### Computed shear modulus and maximum zone-centre phonon frequency without LO shift for crystals of three elements

The following table gives the shear modulus and maximum zone-centre phonon frequency without LO shift of 18 crystals of three elements, as calculated with SevenNet-l3i5 in SevenNet.

```
crystal    structure  shear modulus (GPa)  max. phonon at Γ, no LO shift (cm⁻¹)
Ti3C2N        I4/mmm                  167                                   689
FeCoB2        P2_1/m                   93                                   611
HfCo4Mo        F-43m                   74                                   344
TiCoIr          Imma                   62                                   326
Cr2AlAs         P2_1                   58                                   363
V6NiSi          Pm-3                   56                                   324
Co3Ni5Si8         Pm                   45                                   410
Zr7P4O8          P-1                   43                                   617
Ta6InSn         Pm-3                   41                                   174
TaAgRu2      Heusler                   38                                   216
Zn5CoO6         P3m1                   36                                   516
MgZnPt          Imma                   36                                   291
ScInO3          C2/m                   34                                   628
TaPO            C2/m                   29                                   685
CeGa2Ir2      I4/mmm                   27                                   240
Al4CuRh         I422                   22                                   351
K3SbO3         I-43m                   12                                   615
Hg6Se5S           R3                   12                                   221
```

The maximum zone-centre phonon frequency without LO shift did not follow the shear modulus in any recognizable way among these crystals.